This table collects the calculated elastic constant C13, bulk modulus and Young's modulus of 9 crystals of space group P3m1. MACE 0.3.16 serves for all calculations, which use MACE-MPA-0.

| crystal | C13 (GPa) | bulk modulus (GPa) | Young's modulus (GPa) |
|---|---|---|---|
| VWCN | 219.96 | 343 | 361 |
| HfNbCrN3 | 193.13 | 266 | 290 |
| AlRhIr | 143.72 | 222 | 254 |
| NiPtSi | 134.67 | 166 | 125 |
| AlInCO | 87.55 | 123 | 124 |
| Ba4AlGa3Si4H4 | 28.10 | 49 | 81 |
| Cd2Hg2TeS3 | 27.91 | 41 | 37 |
| SiGe2Pb3 | 25.37 | 38 | 37 |
| MgHgTeSe | 22.13 | 38 | 39 |

The elastic constant C13 and the bulk modulus follow a common trend: where the elastic constant C13 is higher, the bulk modulus is usually higher too. The elastic constant C13 ranges from 22.13 GPa for MgHgTeSe to 219.96 GPa for VWCN.